**Calculated band gaps, crystals of space group P3m1 that contain sulfur**

For 16 crystals of space group P3m1 that contain sulfur, the band gaps were calculated with TASK using GPAW 26.7.0. The results are tabulated below. The calculations started from structures already relaxed with PBEsol. Mean atomic masses were taken from the formulas, not from the calculations.

| crystal | band gap (eV) | mean atomic mass (u) |
|---|---|---|
| CdHgS2 | 1.379 | 94.28 |
| Zn2Cd2SeS3 | 2.732 | 66.34 |
| ZnCdHgS3 | 1.809 | 79.09 |
| Cd4TeSe2S | 1.392 | 95.91 |
| Cd2SeS | 2.244 | 83.96 |
| MgCdSeS | 3.349 | 61.94 |
| Cd6Te2SeS3 | 1.275 | 92.07 |
| MgZnCd2Se2S2 | 3.021 | 67.07 |
| Cd2Hg2SeS3 | 0.897 | 100.14 |
| CdHgTeS | 0.725 | 118.16 |
| Zn6SeS5 | 3.300 | 52.63 |
| Cd6SeS5 | 2.233 | 76.14 |
| Zn2SeS | 3.196 | 60.45 |
| Cd3HgS4 | 1.551 | 83.26 |
| Hg2SeS | 0.174 | 128.05 |
| SnPbSeS | 0.203 | 109.24 |

Crystals with a higher mean atomic mass mostly had a smaller band gap. Cd4TeSe2S and Cd6Te2SeS3 were one exception. Although Cd4TeSe2S had the higher mean atomic mass (95.91 u, against 92.07 u for Cd6Te2SeS3), its band gap of 1.392 eV was larger than the 1.275 eV of Cd6Te2SeS3. Cd2SeS and ZnCdHgS3 also went against the trend. Cd2SeS had the higher mean atomic mass of the two (83.96 u against 79.09 u), but its band gap was larger, at 2.244 eV against 1.809 eV for ZnCdHgS3. With one element replaced by the next one down its group, the band gap went down each time (Zn2SeS 3.196 eV, Cd2SeS 2.244 eV, Hg2SeS 0.174 eV). Mean band gap: 2.812 eV for the 5 crystals that contain zinc, 1.402 eV for the others. Of the crystals in the table, MgCdSeS had the largest band gap (3.349 eV) and Hg2SeS the smallest band gap (0.174 eV).